Crystals that contain tin, with computed elastic constant C44, Debye temperature and maximum zone-centre phonon frequency without LO shift

Calculations with PBEsol in GPAW 26.7.0 were carried out for 10 crystals that contain tin, and the resulting elastic constant C44, Debye temperature and maximum zone-centre phonon frequency without LO shift are tabulated below.

| crystal | C44 (GPa) | elastic Debye temperature (K) | max. phonon at Γ, no LO shift (cm⁻¹) |
|---|---|---|---|
| Si7Sn (I-42m) | 65.22 | 500.33 | 499.8 |
| Si7Ge8Sn (P-4m2) | 62.41 | 413.65 | 402.5 |
| CdSnO3 (R32) | 49.04 | 373.03 | 617.3 |
| Cd2SnS3 (P-3m1) | 36.69 | 282.09 | 252.2 |
| CdSnS2 (P4/mmm) | 21.54 | 279.10 | 201.6 |
| K4SnS4 (P-43m) | 7.96 | 206.84 | 331.1 |
| TiSnS4 (I-4) | 14.45 | 198.77 | 421.7 |
| BaSn2 (P-3m1) | 29.63 | 183.09 | 152.9 |
| SnBi (rock salt) | 12.11 | 175.21 | 83.0 |
| ZrSnS4 (I-4) | 9.48 | 147.06 | 368.0 |

At one end of the range lies Si7Sn, whose elastic constant C44 of 65.22 GPa is the highest in the table. At the other end lies K4SnS4, with 7.96 GPa. As a rule, though not without exceptions, the Debye temperature is higher for those crystals whose elastic constant C44 is higher. Exceptions do occur. For BaSn2, an elastic constant C44 of 29.63 GPa is found together with a Debye temperature of 183.09 K, and for K4SnS4, an elastic constant C44 of 7.96 GPa together with a Debye temperature of 206.84 K. Thus BaSn2 has the higher elastic constant C44, but its Debye temperature is lower. The 5 crystals that contain sulfur have a mean elastic constant C44 of 18.02 GPa, whereas the mean for the others is 43.68 GPa.